# Results for crystals that contain rubidium: band gap and electronic permittivity

I computed the band gap and electronic permittivity of 8 crystals that contain rubidium at the PBEsol level with Quantum ESPRESSO, and the table below summarizes the values. All calculations used structures that had previously been relaxed with PBE. The column with the mean atomic mass is determined by the formula of each crystal rather than by the calculations.

```
crystal             band gap (eV)  mean atomic mass (u)  electronic relative permittivity
Rb2GeF6 (Fm-3m)               5.9                    40                             1.961
CsRbGeF6 (F-43m)              5.9                    45                             1.992
Rb2PtCl6 (Fm-3m)              1.8                    64                             3.091
Rb3BrCl2 (P-3m1)              4.3                    68                             2.701
CsRbPtCl6 (F-43m)             1.9                    70                             3.022
RbKHgO2 (I4mm)                2.0                    71                             3.055
Cs2Rb2BrCl3 (P4mm)            4.4                    78                             2.769
CsRbICl (P4mm)                4.0                    95                             2.489
```

I obtain the highest electronic permittivity for Rb2PtCl6, with 3.091, and the lowest for Rb2GeF6, with 1.961. There is a general tendency for the electronic permittivity to be lower when the band gap is larger. This does not hold for Cs2Rb2BrCl3 and CsRbICl. Although the band gap of Cs2Rb2BrCl3 is larger (4.4 eV compared with 4.0 eV), its electronic permittivity of 2.769 is higher than the 2.489 of CsRbICl. Of the crystals in the table, 5 contain chlorine. Their mean electronic permittivity is 2.814, while that of the others is 2.336.